**Volume per atom, band gap and formation energy for a set of crystals of space group I-42m**

VASP calculations at the PBEsol level gave the volume per atom, band gap and formation energy of 10 crystals of space group I-42m shown in the table.

| crystal | volume per atom (Å³) | band gap (eV) | formation energy (eV/atom) |
|---|---|---|---|
| In4SbAsP2 | 28.246 | 0.00 | -0.14 |
| CsAg2SbTe4 | 36.009 | 0.00 | -0.15 |
| ZnAg2SnTe4 | 31.210 | 0.00 | -0.15 |
| W3P | 14.431 | 0.00 | -0.19 |
| AlCd2AgO4 | 14.292 | 0.00 | -1.46 |
| ZrPbBi2O6 | 15.741 | 0.15 | -1.49 |
| NaScRu2O6 | 10.877 | 0.00 | -1.67 |
| ScAgSn2O6 | 12.080 | 1.16 | -1.73 |
| SrCaRu2O6 | 11.590 | 0.00 | -1.90 |
| NaHf2SbO6 | 12.766 | 1.83 | -2.68 |

The volume per atom is largest for CsAg2SbTe4 (36.009 Å³) and smallest for NaScRu2O6 (10.877 Å³). For most crystals in the table, a higher formation energy corresponds to a larger volume per atom. This does not hold for NaScRu2O6 and NaHf2SbO6: NaScRu2O6 has the higher formation energy of the two, -1.67 eV/atom compared with -2.68 eV/atom, while its volume per atom of 10.877 Å³ is smaller than the 12.766 Å³ of NaHf2SbO6.

The calculations say nothing about whether all of these crystals can be made, and some of them exist only on paper.